Computed values for crystals of space group P4/mmm: density and bulk modulus

Using UPET with PET-MAD-S 1.6, the density and bulk modulus were calculated for 17 crystals of space group P4/mmm, and the results are gathered in the table. Whether each of these crystals can be made is not something calculations like these reveal. Some of them exist only on paper.

```
crystal     density (g/cm³)  bulk modulus (GPa)
Zr2CN                  6.87              212.09
TiNbAl5W               5.98              127.69
Ti2TaMo3               9.62              163.78
HfWO4                 11.45              274.42
NbAl6W                 5.97              135.08
Ba2ZrHfO6              7.23              157.45
NaLiBr2                3.32               24.35
TiMo3                  8.81              160.04
Cs2AgAsCl6             3.83               27.26
CsNaF2                 3.65               31.70
HgPbTe2                8.60               41.62
AlTlAs2                7.04               48.40
NaSc2AgSe4             5.17               81.31
NbCu2Pt               11.99              173.48
La2MgZn                5.28               35.00
TiTaAl2                7.19              127.78
InAlN2                 6.63              223.40
```

Among these crystals, HfWO4 has the highest bulk modulus at 274.42 GPa, while NaLiBr2 has the lowest at 24.35 GPa. The bulk modulus and the density tend to rise together, with a higher bulk modulus generally accompanied by a higher density. Still, there are departures from the trend, such as NbAl6W and HgPbTe2. Here NbAl6W has the higher bulk modulus, at 135.08 GPa against 41.62 GPa, while its density is lower, at 5.97 g/cm³ against 8.60 g/cm³.